**Crystals of space group P6_3/mmc compared by Grüneisen parameter, linear thermal expansion coefficient at 300 K and volume per atom**

Here we collect the Grüneisen parameter, linear thermal expansion coefficient at 300 K and volume per atom of 18 crystals of space group P6_3/mmc. Every value was calculated with PET-OMAD-S, using UPET.

```
crystal  Grüneisen parameter at 300 K  linear thermal expansion at 300 K (×10⁻⁶/K)  volume per atom (Å³)
K3Bi                             1.21                                        35.64                  44.0
K3Sb                             1.61                                        42.88                  41.7
RbAuTe                           1.21                                        20.39                  33.0
CaSe                             1.17                                        12.95                  31.0
Na3Sb                            1.16                                        27.54                  28.9
BaAgAs                           1.64                                        17.83                  26.9
SrLiP                            1.03                                        13.55                  21.5
Ti2Sn                            2.07                                        13.24                  17.7
HfAlPd2                          1.65                                         8.52                  16.5
YCuO2                            0.38                                         2.34                  15.0
InCuO2                           0.36                                         2.36                  13.7
ScN                              1.27                                         6.13                  13.1
GaAgO2                           1.32                                         8.54                  11.9
Cu                               2.06                                        15.56                  11.3
CoAgO2                           1.34                                         7.36                  10.7
AlCuO2                           1.14                                         6.64                   9.9
LiNbO2                           1.69                                        12.94                   9.4
OsB2                             1.31                                         4.55                   8.9
```

Looking down the volume per atom column, the largest value belongs to K3Bi (44.0 Å³) and the smallest to OsB2 (8.9 Å³). The volume per atom and the linear thermal expansion coefficient at 300 K mostly go up together in this table: a larger volume per atom usually comes with a larger linear thermal expansion coefficient at 300 K. YCuO2 goes against this: its volume per atom is larger than that of LiNbO2 (15.0 Å³ against 9.4 Å³), yet its linear thermal expansion coefficient at 300 K is smaller (2.34 ×10⁻⁶/K against 12.94 ×10⁻⁶/K). Comparing HfAlPd2 with Cu gives a further exception. Although HfAlPd2 has the larger volume per atom of the two (16.5 Å³ versus 11.3 Å³), its linear thermal expansion coefficient at 300 K is smaller: 8.52 ×10⁻⁶/K for HfAlPd2 and 15.56 ×10⁻⁶/K for Cu.